# Results for potassium-doped crystals, substitution energy, distance to the site's neighbours and change in volume per atom

Here are the calculated substitution energy, distance to the site's neighbours and change in volume per atom for 13 potassium-doped crystals, obtained with r2SCAN in VASP.

| crystal | crystal structure | defect | substitution energy (eV) | mean distance to neighbours (Å) | change in volume (%) |
|---|---|---|---|---|---|
| TiO2 | I4_1/amd | K-doped, cell of 30 atoms | 12.0 | 2.588 | 10.676 |
| BaF2 | fluorite | K-doped, cell of 24 atoms | 7.3 | 2.754 | 0.033 |
| Ca5P8 | C2/m | K-doped, cell of 26 atoms | 2.9 | 3.185 | 1.991 |
| SrB6 | Pm-3m | K-doped, cell of 56 atoms | 2.6 | 3.086 | 0.154 |
| BaAgBi | P6_3/mmc | K-doped, cell of 24 atoms | 1.6 | 3.717 | 0.124 |
| LaAu | Cmcm | K-doped, cell of 24 atoms | 1.6 | 3.336 | 0.716 |
| CsO2 | I4/mmm | K-doped, cell of 24 atoms | 0.2 | 2.923 | -3.590 |
| CsF | rock salt | K-doped, cell of 32 atoms | 0.1 | 2.812 | -1.832 |
| RbBi2 | cubic Laves | K-doped, cell of 24 atoms | 0.0 | 4.012 | -0.391 |
| RbScCdN2 | P-4m2 | K-doped, cell of 30 atoms | 0.0 | 3.119 | -0.735 |
| Na5BrCl4 | R-3m | K-doped, cell of 30 atoms | 0.0 | 3.049 | 2.789 |
| NaAlI4 | Pnma | K-doped, cell of 24 atoms | -0.6 | 3.536 | 3.446 |
| AgAuF4 | I4/mcm | K-doped, cell of 24 atoms | -4.0 | 2.636 | 3.363 |

Of the crystals in the table, K-doped RbBi2 has the largest distance to the site's neighbours, 4.012 Å, and K-doped TiO2 the smallest distance to the site's neighbours, 2.588 Å. I see no clear link between the substitution energy and the distance to the site's neighbours here. Split the table by whether the crystals contain fluorine: the 3 that do average 2.734 Å in distance to the site's neighbours, the others 3.255 Å.